Computed band gap, formation energy and volume per atom, crystals of space group Cm that contain sulfur

We calculate the band gap, formation energy and volume per atom of 14 crystals of space group Cm that contain sulfur with PBE, using the unnamed code, and collect the results in the table below.

```
crystal        band gap (eV)  formation energy (eV/atom)  volume per atom (Å³)
Zn4Te2SeS               0.93                       -0.58                  25.4
In2Te2S                 0.00                       -0.36                  34.7
LaScTa2S8               0.79                       -1.26                  24.6
Zn4Cd2Se3S3             0.98                       -0.70                  23.7
ZnHg2Te2S               0.00                       -0.27                  30.7
Zn5HgSe2S4              0.81                       -0.66                  22.3
ZnHgS2                  0.48                       -0.46                  23.3
Mg3Zn2HgSe2S4           1.27                       -0.96                  23.8
MgHgS2                  0.95                       -0.79                  24.9
Mg5HgSe2S4              1.56                       -1.17                  24.9
AlGa2InS6               1.00                       -0.67                  22.4
Sn4Te2SeS5              0.00                       -0.28                  27.6
MgCu5S6                 0.00                       -0.35                  18.6
MgCd4Te4S               0.81                       -0.57                  33.6
```

At the top of the range for formation energy stands ZnHg2Te2S with -0.27 eV/atom. At the bottom stands LaScTa2S8 with -1.26 eV/atom. In most cases, a larger band gap goes together with a lower formation energy. Compare AlGa2InS6 with LaScTa2S8: AlGa2InS6 has the larger band gap, 1.00 eV against 0.79 eV, while its formation energy of -0.67 eV/atom is higher than the -1.26 eV/atom of LaScTa2S8. For the 5 crystals that contain tellurium, the mean formation energy is -0.41 eV/atom. For all others it is -0.78 eV/atom.